# Computed transverse speed of sound and Young's modulus for crystals that contain arsenic

The table below gives transverse speed of sound and Young's modulus for 10 crystals that contain arsenic. All values were obtained from PBEsol calculations carried out in the unnamed code.

```json
[
  {"crystal": "CuGeAsSe (R3m)", "transverse speed of sound (km/s)": 2.238, "Young's modulus (GPa)": 74.66},
  {"crystal": "In2AsP (I-42d)", "transverse speed of sound (km/s)": 2.370, "Young's modulus (GPa)": 75.68},
  {"crystal": "MgSnAsP (I2_12_12_1)", "transverse speed of sound (km/s)": 2.438, "Young's modulus (GPa)": 61.82},
  {"crystal": "In3AsP2 (I-4m2)", "transverse speed of sound (km/s)": 2.443, "Young's modulus (GPa)": 78.24},
  {"crystal": "Al3In3Sb2As3P (P31m)", "transverse speed of sound (km/s)": 2.472, "Young's modulus (GPa)": 74.95},
  {"crystal": "AlGaIn2As4 (Cm)", "transverse speed of sound (km/s)": 2.531, "Young's modulus (GPa)": 84.05},
  {"crystal": "Ga6SbAs2P3 (Pm)", "transverse speed of sound (km/s)": 3.028, "Young's modulus (GPa)": 111.25},
  {"crystal": "LuScAs2O8 (I-4m2)", "transverse speed of sound (km/s)": 3.437, "Young's modulus (GPa)": 176.05},
  {"crystal": "Ti2V2Si4As3P (I4mm)", "transverse speed of sound (km/s)": 4.641, "Young's modulus (GPa)": 279.82},
  {"crystal": "B6AsN5 (Cm)", "transverse speed of sound (km/s)": 7.979, "Young's modulus (GPa)": 609.08}
]
```

The transverse speed of sound ranges from 2.238 km/s for CuGeAsSe to 7.979 km/s for B6AsN5. In general, the Young's modulus is higher where the transverse speed of sound is higher, with some exceptions. An example that departs from the trend is MgSnAsP. Its transverse speed of sound of 2.438 km/s lies above the 2.238 km/s of CuGeAsSe, yet its Young's modulus is lower: 61.82 GPa against 74.66 GPa.